## The elastic constant C44, Young's modulus and density of crystals that contain copper

The table below lists the elastic constant C44, Young's modulus and density of 8 crystals that contain copper. All values were calculated with PET-MAD-S 1.6 in UPET 0.3.1.

```json
[
  {"crystal": "CuAg3I4", "structure": "P-43m", "C44 (GPa)": 10, "Young's modulus (GPa)": 18.01, "density (g/cm³)": 5.6},
  {"crystal": "CuCl", "structure": "zinc blende", "C44 (GPa)": 15, "Young's modulus (GPa)": 28.20, "density (g/cm³)": 4.3},
  {"crystal": "Cs2CuBiBr6", "structure": "P4/mmm", "C44 (GPa)": 10, "Young's modulus (GPa)": 30.04, "density (g/cm³)": 4.9},
  {"crystal": "Cu4TeSeS2", "structure": "P3m1", "C44 (GPa)": 14, "Young's modulus (GPa)": 43.61, "density (g/cm³)": 5.6},
  {"crystal": "Cu5SeS4", "structure": "R3m", "C44 (GPa)": 19, "Young's modulus (GPa)": 58.83, "density (g/cm³)": 4.9},
  {"crystal": "InCu4Sn", "structure": "F-43m", "C44 (GPa)": 44, "Young's modulus (GPa)": 82.77, "density (g/cm³)": 9.0},
  {"crystal": "Cu3Pd", "structure": "Cu3Au type", "C44 (GPa)": 81, "Young's modulus (GPa)": 144.39, "density (g/cm³)": 10.0},
  {"crystal": "TiCu4Ir", "structure": "F-43m", "C44 (GPa)": 82, "Young's modulus (GPa)": 227.95, "density (g/cm³)": 11.0}
]
```

On the whole, the crystals with the higher Young's modulus are also those with the higher elastic constant C44. Compare Cs2CuBiBr6 with CuCl. The Young's modulus is 30.04 GPa for Cs2CuBiBr6 and 28.20 GPa for CuCl. The elastic constant C44, however, is 10 GPa for Cs2CuBiBr6 and 15 GPa for CuCl, so it is lower for Cs2CuBiBr6.